The table covers 9 crystals that contain silicon. Their effective electron mass and formation energy were not measured but calculated, using PBE as implemented in VASP 6.6.1. Unlike the other columns, the mean atomic mass came directly from the formula of each crystal.

```
crystal      structure  mean atomic mass (u)  electron mass (mₑ)  formation energy (eV/atom)
Zr3SiGe2O12         P2                    36               0.727                      -2.618
CdSiO3          Pmn2_1                    38               0.432                      -1.874
Si7Ge3              Cm                    41               0.262                       0.015
Ba2HfSi2O8        P4bm                    49               0.480                      -3.114
HfSiO4          C222_1                    45               0.655                      -3.046
SiGe2SnO8           Pm                    35               0.235                      -1.799
Si3Ge3N8            Pm                    30               0.368                      -0.555
SiGeO4         P-42_1m                    27               0.325                      -2.094
Hf3SiGe2O12         P2                    50               0.637                      -2.663
```

Si7Ge3 came out with the highest formation energy (0.015 eV/atom), while Ba2HfSi2O8 had the lowest (-3.114 eV/atom). Where the effective electron mass was larger, the formation energy was mostly lower. Not every pair followed it. Zr3SiGe2O12 had a larger effective electron mass than Ba2HfSi2O8 (0.727 mₑ against 0.480 mₑ), but a formation energy of -2.618 eV/atom, which was higher than the -3.114 eV/atom of Ba2HfSi2O8.